Using G0W0@PBE as implemented in VASP, the minimum direct gaps of 16 crystals that contain gallium were calculated. The results are shown below. Structural relaxation had been done earlier, with PBEsol. The mean atomic mass follows from the formula, so it is not a calculated result.

| crystal | structure | minimum direct gap (eV) | mean atomic mass (u) |
|---|---|---|---|
| AlGaB2N4 | P3m1 | 5.3 | 21.8 |
| Al3GaO6 | R3 | 7.4 | 24.7 |
| GaBN2 | R3m | 4.8 | 27.1 |
| Sc2AlGaO6 | P-6m2 | 5.3 | 28.3 |
| Sc2GaBN4 | P3m1 | 3.4 | 28.3 |
| AlGaO3 | Cm | 5.8 | 28.9 |
| AlGaO3 | R32 | 6.5 | 28.9 |
| Al5GaP6 | P31m | 2.9 | 32.5 |
| ScAlGa2N4 | P-42m | 4.0 | 33.4 |
| NaGaS2 | I4/mcm | 4.2 | 39.2 |
| Al2GaSbP2 | Imm2 | 1.5 | 51.2 |
| YGaInN3 | Cm | 2.7 | 52.6 |
| GaInN2 | P6_3mc | 0.8 | 53.1 |
| Ga3InP4 | P3m1 | 1.7 | 56.0 |
| SrLi3GaTe4 | P-43m | 2.0 | 76.5 |
| Al3GaSb4 | P-4m2 | 1.5 | 79.7 |

Taken as a whole, the table shows a tendency for the minimum direct gap to be smaller in crystals whose mean atomic mass is higher. Not every pair follows the pattern. For AlGaO3 (R32) and GaBN2, the mean atomic masses are 28.9 u and 27.1 u, so AlGaO3 (R32) has the higher mean atomic mass, yet the minimum direct gaps are 6.5 eV and 4.8 eV, and the minimum direct gap of AlGaO3 (R32) is the larger one.